Here we look at 9 crystals of space group Pm-3m. Their densities were calculated with PBE+D3 in CP2K and are given in the table. Note for the mean atomic mass: it comes from the formula alone, not from the calculations.

| crystal | mean atomic mass (u) | density (g/cm³) |
|---|---|---|
| As | 75 | 6.2 |
| Sn | 119 | 6.7 |
| Ca3PbO | 69 | 5.0 |
| Si | 28 | 2.9 |
| Li3ClO | 14 | 2.1 |
| Al3InN4 | 31 | 5.4 |
| RbNa3F4 | 29 | 2.9 |
| BaCd3O4 | 67 | 7.0 |
| AlIn3N4 | 53 | 7.4 |

On the whole, the mean atomic mass goes up with the density: where the density is higher, the mean atomic mass tends to be higher too. AlIn3N4 and As go against this. Although AlIn3N4 has the higher density of the two, 7.4 g/cm³ against 6.2 g/cm³, its mean atomic mass is lower, 53 u against 75 u. It may seem odd that As is less dense than AlIn3N4 while its atoms are heavier. The explanation is the volume per atom, which is 20.17 Å³ for As and 12.05 Å³ for AlIn3N4. Because density is the mean atomic mass divided by this volume, the larger room per atom decides the comparison. The highest density belongs to AlIn3N4 (7.4 g/cm³). The lowest density belongs to Li3ClO (2.1 g/cm³).